Calculations with PBEsol in Quantum ESPRESSO 7.5 gave the density, volume per atom and formation energy of 16 crystals of space group I-4m2 shown in the table. The mean atomic mass listed for each crystal follows directly from its formula.

| crystal | density (g/cm³) | volume per atom (Å³) | mean atomic mass (u) | formation energy (eV/atom) |
|---|---|---|---|---|
| ZnHg2SeS2 | 7.0 | 24.20 | 102 | −0.37 |
| BeCd2Te2Se | 5.6 | 27.96 | 95 | −0.39 |
| LiLaNb2O7 | 5.0 | 13.30 | 40 | −2.90 |
| Zn3SeS2 | 4.6 | 20.19 | 57 | −0.76 |
| TiWC | 10.7 | 12.63 | 81 | −0.42 |
| Mg2NbBiN4 | 7.0 | 11.98 | 51 | −0.47 |
| TiSi2SnO8 | 4.8 | 10.15 | 29 | −2.53 |
| Sc2GeS4 | 3.5 | 19.89 | 42 | −1.42 |
| Hf2SiPbO8 | 8.1 | 12.24 | 60 | −2.62 |
| TaSi2C3 | 6.5 | 11.57 | 46 | 0.08 |
| Cu2AgI3 | 6.0 | 28.32 | 103 | −0.30 |
| AlGa4SbAs4 | 5.1 | 23.81 | 73 | −0.28 |
| NaTlSe2 | 6.4 | 24.96 | 96 | −0.26 |
| Ga3SbN2 | 6.1 | 16.19 | 60 | −0.13 |
| GeBiSbTe4 | 6.9 | 31.47 | 131 | −0.03 |
| B3Sb2P | 5.5 | 15.55 | 51 | 0.21 |

The largest volume per atom in the table is that of GeBiSbTe4 (31.47 Å³), the smallest that of TiSi2SnO8 (10.15 Å³). In most cases, the larger the volume per atom, the higher the mean atomic mass.

Sc2GeS4 and Hf2SiPbO8 do not follow this tendency. The volume per atom of Sc2GeS4 is larger (19.89 Å³ vs. 12.24 Å³), yet its mean atomic mass is lower than that of Hf2SiPbO8 (42 u vs. 60 u). Crystals that contain silicon (3 entries) have a mean volume per atom of 11.32 Å³, the others one of 20.80 Å³.